The table below lists the electron affinity, band gap and surface energy of 11 films that contain sodium. All values were calculated with LDA in VASP.

```
crystal         crystal structure    film  electron affinity (eV)  band gap (eV)  surface energy (J/m²)
NaAg2SbS4(100)              I-42m  15.2 Å                   4.760           0.85                   0.43
NaNbO3(11-20)                 R3c   8.1 Å                   4.672           2.82                   1.29
NaSnP(11-20)               P6_3mc   5.8 Å                   3.450           0.93                   0.64
NaAlSi(100)                P4/nmm   4.1 Å                   3.107           0.29                   0.76
NaLuS2(11-20)                R-3m   7.6 Å                   2.889           2.43                   1.01
Na2S(110)            antifluorite   6.8 Å                   2.746           1.98                   0.50
Na4Br2O(001)               I4/mmm  21.8 Å                   2.366           2.12                   0.22
Na2Te(111)           antifluorite   4.1 Å                   2.144           2.22                   0.25
Na2SO4(010)                  Fddd   4.8 Å                   2.062           4.64                   0.40
Cs2NaScF6(110)              Fm-3m   6.1 Å                   1.980           5.96                   0.47
KNaH2(110)                 P4/mmm   7.7 Å                   1.482           2.41                   0.17
```

The surface energy ranges from 0.17 J/m² for KNaH2(110) to 1.29 J/m² for NaNbO3(11-20). The electron affinity and the surface energy mostly move in the same direction. A crystal with a larger electron affinity usually also has a higher surface energy.

Compare NaAg2SbS4(100) and NaLuS2(11-20): the electron affinity is larger for NaAg2SbS4(100) (4.760 eV as opposed to 2.889 eV), yet the surface energy of NaAg2SbS4(100) is lower, at 0.43 J/m² against 1.01 J/m². A further exception appears for Na4Br2O(001) and Cs2NaScF6(110). Although the electron affinity of Na4Br2O(001) (2.366 eV) is larger than that of Cs2NaScF6(110) (1.980 eV), the surface energy of Na4Br2O(001), 0.22 J/m², is lower than the 0.47 J/m² found for Cs2NaScF6(110). Two crystals with nearly equal electron affinity are NaAg2SbS4(100) (4.760 eV) and NaNbO3(11-20) (4.672 eV). Their surface energy still differs clearly: 0.43 J/m² for NaAg2SbS4(100), 1.29 J/m² for NaNbO3(11-20).